This table holds volume per atom and band gap for 12 crystals that contain mercury. The values come from r2SCAN+D3(BJ) calculations run in VASP. The mean atomic mass is not a result of the calculations. It follows directly from the formula.

```
crystal,mean atomic mass (u),volume per atom (Å³),band gap (eV)
LiHgP (half-Heusler),79.50,18.61,0.000
Hg2MoO4 (P2_1/c),80.16,17.60,2.111
BaHg2SnO5 (P3m1),81.91,14.42,0.000
Hg3Bi2S2Cl8 (C2/m),91.16,26.65,3.396
HgO (P3_121),108.29,16.22,1.406
HgF (wurtzite),109.79,17.15,0.000
HgS (P3_221),116.33,24.11,1.691
HgBr2 (P4_2/nmc),120.13,33.04,1.690
HgCdTe2 (P3m1),142.05,34.83,0.217
ZnHgBiI (P3m1),150.46,35.33,0.000
Hg4Te3S (I-42m),152.15,32.43,0.000
HgPbTe2 (R3m),165.75,38.25,0.590
```

Crystals with a higher mean atomic mass mostly have a larger volume per atom as well. Compare HgO with LiHgP. With 108.29 u, HgO has a higher mean atomic mass than LiHgP (79.50 u), and still its volume per atom of 16.22 Å³ is smaller than that of LiHgP, which is 18.61 Å³. Averaged over the 3 crystals that contain oxygen, the volume per atom is 16.08 Å³, against 28.93 Å³ for the rest.